### Substitution energy and change in volume per atom across gallium-doped crystals

Below are 13 gallium-doped crystals. The substitution energy and change in volume per atom shown for them are PBEsol results from VASP.

```
crystal	crystal structure	defect	substitution energy (eV)	change in volume (%)
MgZnO2	R-3m	Ga-doped, cell of 28 atoms	1.2	1.9
HgPd	P4/mmm	Ga-doped, cell of 32 atoms	-0.6	-0.8
In3SbAs2	Cm	Ga-doped, cell of 24 atoms	-0.1	-1.7
AlCo	CsCl type	Ga-doped, cell of 32 atoms	0.6	0.1
Ti2NbAl9	C2/m	Ga-doped, cell of 36 atoms	0.0	-0.2
SiGe3	P6_3mc	Ga-doped, cell of 32 atoms	0.1	-0.1
AlInO3	R3c	Ga-doped, cell of 40 atoms	3.0	1.1
ZnCu2GeS4	I-42m	Ga-doped, cell of 40 atoms	-0.7	0.0
Ta2Al5Ag	P4/mmm	Ga-doped, cell of 32 atoms	0.1	-0.1
Ge3N4	I-43d	Ga-doped, cell of 28 atoms	0.6	0.8
InN	wurtzite	Ga-doped, cell of 36 atoms	-0.9	-1.6
LiZnSb	P6_3mc	Ga-doped, cell of 24 atoms	0.7	1.4
TiSb2	I4/mcm	Ga-doped, cell of 24 atoms	0.5	-1.1
```

Now compare the change in volume per atom with the substitution energy. Crystals whose change in volume per atom is larger mostly have a higher substitution energy too. This is a tendency, not a strict rule. Ga-doped ZnCu2GeS4 and Ga-doped TiSb2 break the pattern. The change in volume per atom of Ga-doped ZnCu2GeS4 is larger: 0.0 % against −1.1 %. But its substitution energy is lower: −0.7 eV against 0.5 eV.

These are neutral defects. Their energies count atoms as exchanged with the pure elements.